We ran PBEsol calculations in VASP on 6 crystals of space group P-1, and the table shows the resulting density, volume per atom and net spin moment per atom. The mean atomic mass is included for reference and is fixed by the formula, not by any calculation.

```
crystal      density (g/cm³)  volume per atom (Å³)  mean atomic mass (u)  net moment per atom (μB)
CuH2SO5                  3.3                  9.85                  19.7                       0.1
ZnCuH4S2O10              3.3                  9.87                  19.8                       0.1
NaMnO2                   4.3                 10.69                  27.5                       0.0
FeCuPt2F12               6.0                 12.76                  46.1                       0.3
Ir2WMoO8                 9.9                 11.03                  66.0                       0.1
Y6CoBr10                 4.5                 29.99                  81.8                       0.1
```

The density and the mean atomic mass broadly move together here, with a higher density typically paired with a higher mean atomic mass. One exception to this is FeCuPt2F12, which has a higher density than Y6CoBr10 (6.0 g/cm³ against 4.5 g/cm³), yet its mean atomic mass of 46.1 u is lower than the 81.8 u of Y6CoBr10. Density is the mean atomic mass divided by the volume per atom, so the lower density of Y6CoBr10 compared with FeCuPt2F12, despite its heavier atoms, comes down to space: 29.99 Å³ per atom for Y6CoBr10 against 12.76 Å³ for FeCuPt2F12.